# A table of minimum direct gaps for crystals that contain tin

We calculated the minimum direct gaps of 13 crystals that contain tin with r2SCAN, using VASP 6.6.1, and collected the results in the table. The structures themselves were relaxed with PBE, not with the method used for the values. The mean atomic mass column needs no calculation of the crystal. The formula fixes it.

| crystal | structure | minimum direct gap (eV) | mean atomic mass (u) |
|---|---|---|---|
| Si3SnO8 | C2/m | 3.81 | 28 |
| K2Si2Sn2O7 | P-3m1 | 3.52 | 37 |
| Mg2SnO4 | Pbam | 3.35 | 33 |
| SnSiO4 | I4_1md | 2.84 | 35 |
| Li2MoSnO6 | R3 | 2.68 | 32 |
| Hf2SnO6 | Immm | 2.42 | 64 |
| ZnCdSn2O6 | R3 | 1.73 | 51 |
| SnO2 | Pbca | 1.58 | 50 |
| Ge2SnTe2Se | P3m1 | 0.66 | 100 |
| Ge2SnTeSe2 | P3m1 | 0.54 | 92 |
| GeSn4Te4S | R3m | 0.45 | 109 |
| Rb2SnI6 | Fm-3m | 0.37 | 117 |
| Sn3N4 | P6_3/m | 0.29 | 59 |

Si3SnO8 has the largest minimum direct gap, 3.81 eV, and Sn3N4 the smallest, 0.29 eV. Where the minimum direct gap is larger, the mean atomic mass is usually lower.

An exception is K2Si2Sn2O7: its minimum direct gap is larger than that of Li2MoSnO6 (3.52 eV against 2.68 eV), yet its mean atomic mass is higher (37 u against 32 u). Take the 8 crystals that contain oxygen. Their mean minimum direct gap is 2.74 eV, against 0.46 eV for the others. Not all of these crystals may be possible to make, and calculations of this kind cannot decide that. Some exist only on paper.